# Crystals that contain gallium: computed formation energy, Fermi velocity and density of states near the Fermi level

This memo covers 10 crystals that contain gallium. For each one the table gives formation energy, Fermi velocity and density of states near the Fermi level, as calculated with LDA in SIESTA 5.4.2.

| crystal | formation energy (eV/atom) | mean Fermi velocity (×10⁵ m/s) | DOS within 0.2 eV of the Fermi level (states/eV per atom) |
|---|---|---|---|
| GaAuAsP (R3m) | 0.051 | 6.355 | 0.381 |
| ScGaAg2 (Heusler) | -0.376 | 6.522 | 0.349 |
| Ga2Pt (P4/mmm) | -0.259 | 7.221 | 0.498 |
| GaSe (zinc blende) | -0.166 | 4.373 | 0.693 |
| LiGaAu (half-Heusler) | -0.301 | 9.024 | 0.415 |
| LiGa2Co (Heusler) | -0.356 | 5.803 | 0.509 |
| GaCuTeSe (I4mm) | -0.104 | 7.047 | 0.423 |
| LiGa2Rh (Heusler) | -0.588 | 8.388 | 0.378 |
| VGaGe2 (R3m) | 0.166 | 4.492 | 0.663 |
| NaGaTeSe (R3m) | -0.178 | 3.726 | 0.811 |

Sorting by Fermi velocity mostly sorts by density of states near the Fermi level in reverse: crystals with a higher Fermi velocity generally show a lower density of states near the Fermi level. Compare Ga2Pt with GaAuAsP: Ga2Pt has the higher Fermi velocity, 7.221 ×10⁵ m/s against 6.355 ×10⁵ m/s, and still its density of states near the Fermi level is higher, 0.498 states/eV per atom against 0.381 states/eV per atom. The density of states near the Fermi level is highest for NaGaTeSe, at 0.811 states/eV per atom, and lowest for ScGaAg2, at 0.349 states/eV per atom.